**Data on crystals that contain gallium: effective electron mass and mean nearest-neighbour distance**

Listed here are 11 crystals that contain gallium together with their effective electron mass and mean nearest-neighbour distance, which were computed with r2SCAN+D3(BJ) using GPAW.

```
crystal           electron mass (mₑ)  mean nearest-neighbour distance (Å)
AlGaO3 (R3m)                   0.333                                 1.86
Ga2BAs2P (Imm2)                0.307                                 2.18
Ga2O3 (R-3c)                   0.243                                 1.94
Ga4SeS3 (Cm)                   0.230                                 2.36
AlGa2N3 (P3m1)                 0.216                                 1.92
GaInO3 (R3c)                   0.211                                 1.99
GaInS2 (R3m)                   0.198                                 2.43
AlGaSbP (Pmm2)                 0.166                                 2.46
Ga2TeSe (P3m1)                 0.142                                 2.50
GaIn3Se4 (P3m1)                0.123                                 2.60
AlGa2Sb3 (I-4m2)               0.067                                 2.64
```

In general, a larger mean nearest-neighbour distance goes along with a smaller effective electron mass in this set. The tendency does not hold for every pair. Ga2BAs2P has the larger mean nearest-neighbour distance (2.18 Å against 1.92 Å for AlGa2N3), yet its effective electron mass of 0.307 mₑ is larger than that of AlGa2N3, at 0.216 mₑ. The 3 crystals that contain oxygen have a mean effective electron mass of 0.262 mₑ, while the remaining ones average 0.181 mₑ.